Crystals of space group P-62m: mean nearest-neighbour distance and density

The mean nearest-neighbour distance and density below were calculated for 17 crystals of space group P-62m with PET-MAD-S 1.6, using UPET. The mean atomic mass column is derived from the formula, not computed.

```
crystal    mean nearest-neighbour distance (Å)  density (g/cm³)  mean atomic mass (u)
K5AgSe3                                  2.984             2.74                    60
Mg5Cd                                    3.107             2.96                    39
NaSrP                                    3.013             3.10                    47
Rb5AgSe3                                 3.074             3.49                    86
Mg2Sn                                    3.104             4.03                    56
Ti2Si                                    2.585             4.35                    41
CaCuAs                                   2.739             5.23                    60
V3Ag2TeS6                                2.402             5.34                    57
La8Te                                    3.448             6.42                   138
Cr3C2N                                   2.019             6.61                    32
Zr6VTe2                                  2.860             7.24                    95
ZrRuB                                    2.423             8.45                    68
ZrRuC                                    2.379             8.95                    68
Pd2As                                    2.532            10.14                    96
TaNbN2                                   2.225            11.59                    75
ZrHf5N6                                  2.256            12.74                    89
TaN                                      2.080            14.13                    97
```

- La8Te tops the table in mean nearest-neighbour distance with 3.448 Å, while Cr3C2N is at the bottom with 2.019 Å.
- On the whole, the density is lower where the mean nearest-neighbour distance is larger.
- One exception is La8Te compared with K5AgSe3: a larger mean nearest-neighbour distance (3.448 Å against 2.984 Å), but a higher density (6.42 g/cm³ against 2.74 g/cm³).